Numerical results for crystals that contain cadmium: mean nearest-neighbour distance and formation energy

The following table holds the mean nearest-neighbour distance and formation energy of 17 crystals that contain cadmium. The values come from calculations in VASP with r2SCAN.

```
crystal	structure	mean nearest-neighbour distance (Å)	formation energy (eV/atom)
MgCdWGeO6	R3	1.9483	-1.9959
Mg2Zn5CdO8	P1	1.9795	-1.9064
Mg4CdO5	I-4m2	1.9969	-2.5372
Mg2ZnCdS2O2	Pm	2.0995	-1.6533
CdBi2O6	Pmn2_1	2.1191	-0.9188
CdHgP4	F222	2.3383	-0.0729
CdAg2GeS4	Pmn2_1	2.3389	-0.4483
CdCu2SnSe2S2	Pc	2.3773	-0.4896
Mg3Cd3SeS5	P3m1	2.4970	-1.1985
Cd3HgAs8	C222	2.5357	-0.1041
MnCdSe2	Cm	2.5658	-0.8418
Cd4CCl4	I4/mmm	2.5855	-0.4836
CdPbAsP	P-4	2.6185	-0.0237
Zn2Cd2SnTe5	Cm	2.7372	-0.4150
LaCdIr	P-62m	2.9201	-0.6036
MgCd3	Cu3Au type	3.1002	-0.0466
La2YCd3	P-3m1	3.2943	-0.3776
```

Of all entries, CdPbAsP has the highest formation energy (−0.0237 eV/atom) and Mg4CdO5 the lowest formation energy (−2.5372 eV/atom). As a tendency, the crystals with the larger mean nearest-neighbour distances also have the higher formation energies. Compared with CdHgP4, LaCdIr has a larger mean nearest-neighbour distance (2.9201 Å against 2.3383 Å) but a formation energy that is lower (−0.6036 eV/atom against −0.0729 eV/atom). This pair runs against the tendency. Mg3Cd3SeS5 and Cd3HgAs8 have nearly the same mean nearest-neighbour distance (2.4970 Å and 2.5357 Å) but clearly different formation energies (−1.1985 eV/atom and −0.1041 eV/atom). Splitting the table gives 5 crystals that contain oxygen, with a mean formation energy of −1.8023 eV/atom. The other crystals average −0.4254 eV/atom. Calculations of this kind do not show whether all of these crystals can be made. Some exist only on paper.